## Point defects in crystals that contain arsenic compared by change in volume per atom and distance to the site's neighbours

The table lists change in volume per atom and distance to the site's neighbours for 9 point defects in crystals that contain arsenic, all calculated with PET-OMAD-S in UPET.

```
crystal      crystal structure                      defect  change in volume (%)  mean distance to neighbours (Å)
Ga3AlAs4                  Amm2   P-doped, cell of 32 atoms                  -0.8                           2.3819
Nb6AsP5                     C2  Zr-doped, cell of 60 atoms                   0.5                           2.5835
Ga2SbAs                  P-4m2                      25% Sn                   0.1                           2.5826
Ga2In2SbAs3               Amm2                    12.5% Pb                   0.9                           2.7673
GaInAs2                    R3m  Pb-doped, cell of 28 atoms                   2.6                           2.7701
Si3As4                   P-43m   P-doped, cell of 28 atoms                  -0.9                           2.2854
Al2SbAs                  P-4m2  Pb-doped, cell of 32 atoms                   1.8                           2.8133
Al2In3As2P3                 Cm                    16.7% Si                   0.9                           2.5409
Ta2AsP                    Imm2  Hf-doped, cell of 36 atoms                   0.7                           2.6012
```

Pb-doped GaInAs2 shows the largest change in volume per atom here (2.6 %), P-doped Si3As4 the smallest (-0.9 %). The change in volume per atom and the distance to the site's neighbours tend to rise together: a crystal whose change in volume per atom is larger usually has a larger distance to the site's neighbours. Al2In3As2P3 with 16.7% Si runs against this: its change in volume per atom is larger than that of Zr-doped Nb6AsP5 (0.9 % against 0.5 %), yet its distance to the site's neighbours, 2.5409 Å, is smaller than the 2.5835 Å of Zr-doped Nb6AsP5. A mean change in volume per atom of 1.5 % belongs to the 3 crystals that contain indium. For the remaining crystals it is 0.2 %.